Results for crystals that contain zirconium: formation energy, maximum zone-centre phonon frequency without LO shift and volume per atom

This table lists the formation energy, maximum zone-centre phonon frequency without LO shift and volume per atom of 9 crystals that contain zirconium, calculated with MACE-MPA-0 in MACE.

```
crystal,formation energy (eV/atom),"max. phonon at Γ, no LO shift (cm⁻¹)",volume per atom (Å³)
Zr3HfO8 (P-4m2),-3.536,660.1,11.6
BaSrZr2O6 (I-42m),-3.381,744.8,14.9
ZrSnO3 (P4mm),-2.535,574.9,15.2
ZrTiVN3 (Imm2),-1.465,529.8,10.3
Zr2HfTa3N6 (Pmm2),-1.349,516.0,11.5
ZrSi2Ge3N8 (Pm),-0.581,814.2,12.8
Zr5Mn5Si6 (P31m),-0.474,337.2,16.0
ScZr3Al12 (P4mm),-0.459,345.6,17.2
ZrRu2N3 (Immm),-0.222,341.8,10.5
```

Crystals with a higher formation energy tend to have a lower maximum zone-centre phonon frequency without LO shift. ZrSi2Ge3N8 doesn't follow this tendency: its formation energy is higher than that of ZrSnO3 (-0.581 eV/atom against -2.535 eV/atom), yet its maximum zone-centre phonon frequency without LO shift is higher (814.2 cm⁻¹ against 574.9 cm⁻¹).